Below are 14 crystals that contain arsenic. Their longitudinal speed of sound and elastic constant C44 come from calculations with PBEsol in VASP.

| crystal | structure | longitudinal speed of sound (km/s) | C44 (GPa) |
|---|---|---|---|
| Sc2AsO | R-3m | 6.5 | 96.36 |
| Al4AsPN2 | P-42m | 7.4 | 77.44 |
| ScCuAs2 | P4/nmm | 5.3 | 58.17 |
| ZnSiAs2 | I-42d | 5.3 | 57.92 |
| Al4As3P | P-43m | 6.2 | 53.19 |
| Al4GaAs5 | I-4 | 5.6 | 51.57 |
| AlGa2As3 | P3m1 | 5.2 | 36.88 |
| CaAlAs | P3m1 | 5.1 | 33.02 |
| Y4As2S3 | P-6m2 | 5.0 | 28.83 |
| In4Sb3As | P-4m2 | 3.6 | 28.24 |
| Mg4ZnHgAs4 | P3m1 | 4.2 | 23.30 |
| AlHgAsSe | R3m | 3.9 | 22.91 |
| KSn2AsBr2 | P-6m2 | 3.3 | 19.03 |
| Ca3GeAs | Pm-3m | 4.7 | 12.58 |

The elastic constant C44 is highest for Sc2AsO, at 96.36 GPa. It is lowest for Ca3GeAs, at 12.58 GPa. There is a trend in the table. Crystals with a higher elastic constant C44 tend to have a higher longitudinal speed of sound. The trend does not hold for In4Sb3As and Ca3GeAs. In4Sb3As has an elastic constant C44 of 28.24 GPa and Ca3GeAs one of 12.58 GPa. Still, the longitudinal speed of sound of In4Sb3As is lower: 3.6 km/s against 4.7 km/s.